The 12 point defects in crystals that contain iron in the table below were treated with PET-OMat-S in UPET, and their calculated distance to the site's neighbours and change in volume per atom are listed.

| crystal | crystal structure | defect | mean distance to neighbours (Å) | change in volume (%) |
|---|---|---|---|---|
| Fe3CoB4 | Pm | 25% P | 2.04 | 8.9 |
| FeAs2 | Pnnm | Pb-doped, cell of 24 atoms | 2.62 | 3.1 |
| GaFe3O6 | R3 | Cd-doped, cell of 40 atoms | 2.27 | 2.1 |
| Fe2P | P-62m | Se-doped, cell of 27 atoms | 2.34 | 1.4 |
| FeGe | P2_13 | Ru-doped, cell of 32 atoms | 2.71 | 1.2 |
| GaFe2AgTe4 | I-42m | Li-doped, cell of 32 atoms | 2.72 | 0.4 |
| MnFe2Ni6Pt3 | Pmm2 | 16.7% Li | 2.62 | 0.3 |
| FeCo3Pd2 | P3m1 | 16.7% Cu | 2.63 | 0.2 |
| Fe2B | I4/mcm | 6.25% C | 2.15 | −0.2 |
| FeCo2Si | Heusler | Cu-doped, cell of 32 atoms | 2.47 | −0.4 |
| AlFe2B2 | Cmmm | 25% C | 1.67 | −0.9 |
| TiFe6Ge6 | P6/mmm | 16.7% Si | 2.59 | −1.9 |

Values of the distance to the site's neighbours range from 1.67 Å for AlFe2B2 with 25% C to 2.72 Å for Li-doped GaFe2AgTe4. Within this set, the distance to the site's neighbours does not vary with the change in volume per atom in any systematic way.